### The density and Fermi velocity of crystals of space group I4/mmm from calculation

Collected below are the density and Fermi velocity of 12 crystals of space group I4/mmm, obtained from r2SCAN calculations carried out with GPAW 26.7.0.

| crystal | density (g/cm³) | mean Fermi velocity (×10⁵ m/s) |
|---|---|---|
| Al2Cu | 4.6 | 11.8 |
| HgBi3 | 11.5 | 10.7 |
| YC2 | 4.5 | 9.5 |
| ZrGa3 | 7.3 | 8.0 |
| NbGe2 | 8.1 | 7.5 |
| IrRe3 | 21.5 | 6.0 |
| CaGe2 | 4.1 | 5.9 |
| NbH | 7.8 | 5.7 |
| VSi2 | 4.7 | 5.3 |
| Zr2Ag | 7.6 | 4.4 |
| Zr2Cu | 7.1 | 4.1 |
| VAl3 | 3.8 | 2.0 |

The highest density in the table, 21.5 g/cm³, belongs to IrRe3, whereas VAl3 has the lowest, 3.8 g/cm³. No clear relation between density and Fermi velocity emerges from this table.